# Values of minimum direct gap, ionisation energy and electron affinity for films with (010) faces

Calculations with LDA in VASP gave minimum direct gap, ionisation energy and electron affinity for 11 films with (010) faces. The table collects the results. The crystal structures had been relaxed beforehand with PBEsol.

| crystal | crystal structure | film | minimum direct gap (eV) | ionisation energy (eV) | electron affinity (eV) |
|---|---|---|---|---|---|
| TiO2(010) | Pbca | 13.8 Å | 2.22 | 8.090 | 5.868 |
| Cd5Te4Se(010) | R3m | 4.5 Å | 1.86 | 5.609 | 3.747 |
| Cd2SnO4(010) | Pbam | 5.0 Å | 0.90 | 6.043 | 5.144 |
| LiGaS2(010) | Pna2_1 | 15.8 Å | 2.77 | 6.545 | 3.771 |
| Al3InN4(010) | Cm | 8.0 Å | 1.60 | 5.741 | 4.152 |
| Pb3SeS2(010) | Immm | 6.0 Å | 1.29 | 4.602 | 3.310 |
| PbF2(010) | Pnma | 7.7 Å | 4.27 | 6.918 | 2.654 |
| Ge3TeSeS(010) | Cm | 9.9 Å | 0.73 | 4.971 | 4.388 |
| MgSnO2(010) | P2_1/m | 5.3 Å | 1.42 | 4.758 | 3.348 |
| Si2GeC(010) | Cm | 3.4 Å | 1.03 | 5.097 | 4.268 |
| Al4SbAs2P(010) | Cm | 4.1 Å | 1.93 | 5.750 | 3.979 |

Crystals with a higher ionisation energy mostly have a larger minimum direct gap as well. The rule has exceptions. Compare Cd2SnO4(010) with Cd5Te4Se(010). The ionisation energy of Cd2SnO4(010) is higher: 6.043 eV against 5.609 eV. The minimum direct gap of Cd2SnO4(010) is smaller: 0.90 eV against 1.86 eV. The minimum direct gap ranges from 0.73 eV for Ge3TeSeS(010) to 4.27 eV for PbF2(010).